Here you find 8 point defects in crystals that contain chlorine, each with its gap between filled and empty levels and maximum atomic spin moment. These numbers come from HSE06 calculations run in the unnamed code. The structures used here come from an earlier relaxation with PBE.

```
crystal       crystal structure                                                                     defect  gap between filled and empty levels (eV)  max. spin moment of an atom (μB)
Na4Li2MnCl8              I4/mmm                                                 Br-doped, cell of 30 atoms                                       5.3                              4.51
PbSbClO2                   Cmcm                                                 In-doped, cell of 30 atoms                                       1.4                              0.20
LiAgCl2                  Pmn2_1  H interstitial, +0.5% biaxial strain in the (001) plane, cell of 33 atoms                                       1.3                              0.20
Ba2BiSbCl2O4               Amm2                                Cl vacancy (21-fold site), cell of 29 atoms                                       0.7                              0.02
La2SbClF2                  P4mm                                                F vacancy, cell of 23 atoms                                       0.4                              0.05
CaClF                    P4/nmm                                               Ca vacancy, cell of 47 atoms                                       0.1                              0.28
NaLiBrCl                    R3m       Te-doped, −1.5% biaxial strain in the (0001) plane, cell of 28 atoms                                       0.0                              0.44
BaSrCa2N2Cl2                R3m                                                 Te-doped, cell of 32 atoms                                       0.0                              0.22
```

The 3 crystals that contain lithium have a mean gap between filled and empty levels of 2.2 eV, while the others average 0.5 eV. The gap between filled and empty levels does not follow the maximum atomic spin moment in any clear way in this set.